# Surface energy and mean nearest-neighbour distance for films that contain antimony

This table lists surface energy and mean nearest-neighbour distance for 12 films that contain antimony. All values were calculated with PET-OMat-S in UPET 0.3.1.

```
crystal             crystal structure    film  surface energy (J/m²)  mean nearest-neighbour distance (Å)
GaInSbN(11-20)                   P3m1   7.7 Å                   0.12                                2.157
BiSb3Te4Se2(010)                   Cm   4.2 Å                   0.14                                2.725
GaIn4Sb3As2(11-20)                R3m   9.0 Å                   0.32                                2.697
Ga2InSb3(11-20)                  P3m1   8.8 Å                   0.38                                2.714
In5SbP4(100)                    I-4m2   4.3 Å                   0.41                                2.547
In4SbAsP2(010)                     Cm   8.6 Å                   0.42                                2.613
AlGa2Sb2As(100)                  Imm2   4.3 Å                   0.43                                2.545
Ag3Sb(100)                       Pmmn   7.4 Å                   0.45                                2.936
InB3Sb2P2(11-20)                  R3m   3.7 Å                   0.49                                2.083
VGaSb(0001)                    P3_112   4.6 Å                   0.63                                2.555
InCo2Sb(100)                     P2_1  14.8 Å                   0.95                                2.535
YSb(110)                    rock salt  10.8 Å                   1.03                                3.055
```

Sorting by surface energy gives no clear order in mean nearest-neighbour distance.